**Table of volume per atom and density, crystals that contain bismuth**

Calculation setup: MACE-MPA-0, code MACE. The table gives volume per atom and density for 14 crystals that contain bismuth. Note on the mass column: it is determined by the formula and involves no calculation.

| crystal | volume per atom (Å³) | mean atomic mass (u) | density (g/cm³) |
|---|---|---|---|
| AlGaBi2 (P-4m2) | 32.866 | 128.67 | 6.501 |
| Li2VBiO6 (R3) | 11.339 | 36.98 | 5.415 |
| TaPb2BiO6 (Pmm2) | 17.740 | 90.03 | 8.428 |
| SrBiBrO2 (Cmcm) | 22.159 | 81.70 | 6.122 |
| AlBiO3 (R-3c) | 11.171 | 56.79 | 8.442 |
| AlRuBi2O6 (C2/m) | 12.222 | 64.20 | 8.722 |
| RbBiS2 (R-3m) | 29.661 | 89.64 | 5.019 |
| Bi2TeO6 (Cmce) | 14.158 | 71.28 | 8.361 |
| Cu2BiCl (R3m) | 22.217 | 92.88 | 6.942 |
| BiVO4 (I4_1/a) | 13.139 | 53.99 | 6.823 |
| Li3Bi (Fm-3m) | 18.993 | 57.45 | 5.023 |
| Ba2TaBiO6 (P2_1/c) | 16.224 | 76.06 | 7.784 |
| ScBiO3 (R3c) | 14.249 | 60.39 | 7.037 |
| InBiO3 (R3c) | 15.019 | 74.36 | 8.222 |

Sorting by volume per atom roughly sorts by mean atomic mass as well, with a larger volume per atom usually meaning a higher mean atomic mass. Compare Li3Bi with Bi2TeO6: volume per atom 18.993 Å³ against 14.158 Å³, so Li3Bi has the larger volume per atom. Its mean atomic mass, 57.45 u, is still lower than the 71.28 u of Bi2TeO6.

SrBiBrO2 and TaPb2BiO6 are another exception: SrBiBrO2 has the larger volume per atom (22.159 Å³ against 17.740 Å³), yet its mean atomic mass is lower (81.70 u against 90.03 u). The 10 crystals that contain oxygen have a mean volume per atom of 14.742 Å³, the rest a mean of 25.934 Å³.